### Calculated density and volume per atom of crystals of three elements

Below are density and volume per atom for 15 crystals of three elements, as obtained from calculations with MACE-MPA-0 in MACE 0.3.16. Mean atomic mass is given for reference and is fixed by the formula of each crystal.

\begin{tabular}{lrrrr}
\hline
crystal & structure & density (g/cm³) & mean atomic mass (u) & volume per atom (Å³) \\
\hline
RbHgBr3 & cubic perovskite & 4.79 & 105.2 & 36.4 \\
GaIn3As4 & Amm2 & 5.24 & 89.2 & 28.3 \\
YAl2N3 & Cmc2\_1 & 4.04 & 30.8 & 12.7 \\
HfSi2N4 & I-42d & 6.58 & 41.5 & 10.5 \\
Al3InAs4 & Cm & 4.16 & 61.9 & 24.7 \\
BaTiS3 & P6\_3/mmc & 3.96 & 56.3 & 23.6 \\
W3MoO12 & P4/mmm & 6.06 & 52.5 & 14.4 \\
Si4Sn5C7 & P3m1 & 5.57 & 49.4 & 14.7 \\
BiSbS3 & Pmc2\_1 & 5.33 & 85.4 & 26.6 \\
TaCrP2 & P3m1 & 6.94 & 73.7 & 17.6 \\
GeSn3O8 & Immm & 6.51 & 46.4 & 11.8 \\
Cd8Te5Se3 & Pm & 5.38 & 110.9 & 34.2 \\
ScTiN2 & P4/mmm & 4.78 & 30.2 & 10.5 \\
Al3InAs4 & I4/mmm & 5.20 & 61.9 & 19.8 \\
Hf2CoP & P2\_1/m & 11.57 & 111.7 & 16.0 \\
\hline
\end{tabular}

The 3 crystals that contain nitrogen have a mean volume per atom of 11.2 Å³. For the others the mean is 22.3 Å³. The data show a tendency for mean atomic mass to increase with volume per atom: entries with a larger volume per atom mostly have a higher mean atomic mass. Compared with Hf2CoP, Al3InAs4 (Cm) has a larger volume per atom (24.7 Å³ against 16.0 Å³) but a lower mean atomic mass (61.9 u against 111.7 u), contrary to the tendency.